For 11 crystals that contain zirconium, the table shows bulk modulus, formation energy, volume per atom and transverse speed of sound. These are results of SevenNet-0 calculations run in SevenNet 0.13.0.

```
crystal             bulk modulus (GPa)  formation energy (eV/atom)  volume per atom (Å³)  transverse speed of sound (km/s)
Zr6C5N (P-3m1)                   235.6                       −1.02                  13.0                             4.585
Zr4TiC2N3 (I4/mmm)               228.1                       −1.38                  12.1                             4.320
ZrGeO4 (Cmmm)                    195.8                       −2.43                  11.5                             4.198
ZrGe2SnO8 (Cmmm)                 195.3                       −2.02                  11.3                             4.095
ZrHfTiGeO8 (P2)                  171.1                       −2.87                  12.9                             2.643
ZrHfGe2O8 (P2)                   167.3                       −2.49                  12.6                             2.454
Sr2ZrNbO6 (C2/m)                 149.9                       −3.00                  14.0                             3.232
Ba2ZrRuO6 (P4/mmm)               149.2                       −2.51                  14.5                             3.363
ZrTaSi4 (C2/m)                   148.2                       −0.53                  15.9                             2.672
Zr3Nb3Hg2 (R32)                  107.1                        0.03                  20.4                             1.675
ZrTaSe2 (P-6m2)                   79.6                       −0.50                  22.7                             1.903
```

The bulk modulus and the transverse speed of sound broadly rise together in this table. One exception: ZrHfTiGeO8 has a higher bulk modulus than Ba2ZrRuO6, 171.1 GPa against 149.2 GPa, but a lower transverse speed of sound, 2.643 km/s against 3.363 km/s. ZrHfGe2O8 is another exception. It has the higher bulk modulus (167.3 GPa against 148.2 GPa for ZrTaSi4), yet its transverse speed of sound is lower, at 2.454 km/s against 2.672 km/s.